Maximum zone-centre phonon frequency without LO shift and band gap of crystals that contain sulfur

VASP calculations with optB88-vdW give the maximum zone-centre phonon frequency without LO shift and band gap listed here for 9 crystals that contain sulfur. Unlike the other columns, mean atomic mass needs no calculation beyond the formula.

```json
[
  {"crystal": "WS3 (ReO3 type)", "mean atomic mass (u)": 70.00, "max. phonon at Γ, no LO shift (cm⁻¹)": 354, "band gap (eV)": 0.0},
  {"crystal": "SiS2 (CdI2 type)", "mean atomic mass (u)": 30.74, "max. phonon at Γ, no LO shift (cm⁻¹)": 550, "band gap (eV)": 1.4},
  {"crystal": "MoS2 (P6_3/mmc)", "mean atomic mass (u)": 53.36, "max. phonon at Γ, no LO shift (cm⁻¹)": 454, "band gap (eV)": 0.9},
  {"crystal": "SiS2 (Ibam)", "mean atomic mass (u)": 30.74, "max. phonon at Γ, no LO shift (cm⁻¹)": 595, "band gap (eV)": 2.6},
  {"crystal": "SnS2 (Ibam)", "mean atomic mass (u)": 60.94, "max. phonon at Γ, no LO shift (cm⁻¹)": 376, "band gap (eV)": 1.7},
  {"crystal": "MoS2 (R3m)", "mean atomic mass (u)": 53.36, "max. phonon at Γ, no LO shift (cm⁻¹)": 450, "band gap (eV)": 0.9},
  {"crystal": "Cu2S (Pn-3m)", "mean atomic mass (u)": 53.05, "max. phonon at Γ, no LO shift (cm⁻¹)": 422, "band gap (eV)": 1.7},
  {"crystal": "NaLuS2 (R-3m)", "mean atomic mass (u)": 65.52, "max. phonon at Γ, no LO shift (cm⁻¹)": 284, "band gap (eV)": 2.3},
  {"crystal": "Pb3SeS2 (P-3m1)", "mean atomic mass (u)": 127.45, "max. phonon at Γ, no LO shift (cm⁻¹)": 229, "band gap (eV)": 0.5}
]
```

Maximum zone-centre phonon frequency without LO shift ranges from 229 cm⁻¹ for Pb3SeS2 to 595 cm⁻¹ for SiS2 (Ibam). A lower maximum zone-centre phonon frequency without LO shift is mostly found in crystals whose mean atomic mass is higher. Compare MoS2 (P6_3/mmc) and Cu2S: the mean atomic mass is higher for MoS2 (P6_3/mmc) (53.36 u, against 53.05 u), but the maximum zone-centre phonon frequency without LO shift is higher (454 cm⁻¹, against 422 cm⁻¹).